The transverse speed of sound and longitudinal speed of sound shown here were calculated for 6 crystals that contain boron with GPAW at the LDA level.

```json
[
  {"crystal": "BP", "structure": "zinc blende", "transverse speed of sound (km/s)": 7.4, "longitudinal speed of sound (km/s)": 11.45},
  {"crystal": "Ti2AlB6", "structure": "R-3m", "transverse speed of sound (km/s)": 7.4, "longitudinal speed of sound (km/s)": 11.52},
  {"crystal": "SrB6", "structure": "Pm-3m", "transverse speed of sound (km/s)": 5.7, "longitudinal speed of sound (km/s)": 9.42},
  {"crystal": "TiB", "structure": "rock salt", "transverse speed of sound (km/s)": 4.4, "longitudinal speed of sound (km/s)": 8.41},
  {"crystal": "AlBAs2", "structure": "R3m", "transverse speed of sound (km/s)": 3.8, "longitudinal speed of sound (km/s)": 6.37},
  {"crystal": "LuBSe3", "structure": "R-3c", "transverse speed of sound (km/s)": 2.0, "longitudinal speed of sound (km/s)": 4.04}
]
```

Ti2AlB6 and LuBSe3 mark the two ends of the range in longitudinal speed of sound, with 11.52 km/s and 4.04 km/s. Crystals with higher transverse speeds of sound mostly have higher longitudinal speeds of sound as well.